### Calculated values of density of states near the Fermi level, maximum shift of a host atom and outward shift of the neighbours for point defects in crystals that contain tungsten

This brief records the density of states near the Fermi level, maximum shift of a host atom and outward shift of the neighbours calculated for 13 point defects in crystals that contain tungsten. All values came from r2SCAN calculations run in the unnamed code.

| crystal | crystal structure | defect | DOS within 0.4 eV of the Fermi level (states/eV per atom) | max. shift of a host atom (Å) | mean outward shift of neighbours (Å) |
|---|---|---|---|---|---|
| WSiC2 | R3m | Si-on-C antisite (4-fold site), cell of 28 atoms | 0.41 | 0.69 | 0.3 |
| TiIr2WO8 | Immm | O vacancy (next to 1 Ir, 1 Ti and 1 W), cell of 23 atoms | 0.15 | 0.61 | -0.3 |
| WN | wurtzite | W vacancy, cell of 35 atoms | 0.54 | 0.30 | 0.1 |
| WMoSi2Ge2 | Cmmm | Ge vacancy, cell of 35 atoms | 0.29 | 0.25 | -0.1 |
| Ta2W2Si7Ge | Cm | Si vacancy (site 4 of 7), cell of 35 atoms | 0.25 | 0.18 | 0.0 |
| WP2 | C2/m | W vacancy, cell of 35 atoms | 0.28 | 0.18 | 0.0 |
| TiW2B6 | R-3m | W vacancy, cell of 35 atoms | 0.33 | 0.13 | -0.1 |
| Ta3W2 | Fmmm | W vacancy, cell of 34 atoms | 0.91 | 0.12 | 0.0 |
| W3MoSi8 | C2/m | W vacancy (site 1 of 2), cell of 35 atoms | 0.09 | 0.08 | 0.0 |
| TaWC | P3m1 | Ta vacancy, cell of 26 atoms | 0.41 | 0.08 | 0.0 |
| Ti3WC2 | Ima2 | Ti-on-W antisite, cell of 24 atoms | 0.59 | 0.05 | 0.0 |
| TaWN2 | Pmm2 | W-on-Ta antisite, cell of 32 atoms | 0.39 | 0.02 | 0.0 |
| W3Mo5N8 | Pm | W-on-Mo antisite (site 2 of 5), cell of 32 atoms | 0.37 | 0.01 | 0.0 |

The Si-on-C antisite in WSiC2 had the largest maximum shift of a host atom, at 0.69 Å, and the W-on-Mo antisite in W3Mo5N8 the smallest, at 0.01 Å. Across the entries, the density of states near the Fermi level and the maximum shift of a host atom varied without a clear pattern between them.